Table 1 gives calculated values of volume per atom, formation energy and density for 8 crystals of space group P3m1 that contain sulfur. The calculations used PET-OMat-S+D3(BJ) and were run in UPET. Unlike the other columns, the mean atomic mass comes from the formula alone.

| crystal | volume per atom (Å³) | mean atomic mass (u) | formation energy (eV/atom) | density (g/cm³) |
|---|---|---|---|---|
| MgZnCd2S4 | 22.97 | 55.3 | -0.92 | 4.0 |
| Al6Ga2Te2Se3S3 | 24.61 | 55.6 | -0.58 | 3.8 |
| Sn2SeS3 | 23.39 | 68.8 | -0.49 | 4.9 |
| Ga4TeSe2S | 24.97 | 74.6 | -0.50 | 5.0 |
| ZnCdHgS3 | 23.43 | 79.1 | -0.55 | 5.6 |
| HfSeS | 22.95 | 96.5 | -1.52 | 7.0 |
| Cd6Te2Se3S | 30.02 | 99.9 | -0.48 | 5.5 |
| In8Te4Se3S | 31.78 | 106.1 | -0.38 | 5.5 |

The formation energy ranges from -1.52 eV/atom for HfSeS to -0.38 eV/atom for In8Te4Se3S. The data show a tendency for the formation energy and the volume per atom to move together. A crystal with a higher formation energy mostly has a larger volume per atom.

The trend does not hold for Sn2SeS3 relative to Al6Ga2Te2Se3S3. The formation energy is higher for Sn2SeS3 (-0.49 eV/atom) than for Al6Ga2Te2Se3S3 (-0.58 eV/atom). The volume per atom of Sn2SeS3 (23.39 Å³) is nonetheless smaller than that of Al6Ga2Te2Se3S3 (24.61 Å³). A mean formation energy of -0.48 eV/atom is found for the 4 crystals that contain tellurium. The other crystals give a mean of -0.87 eV/atom.

Such results say nothing about whether each crystal can actually be made. Some of the crystals have so far been described only on paper.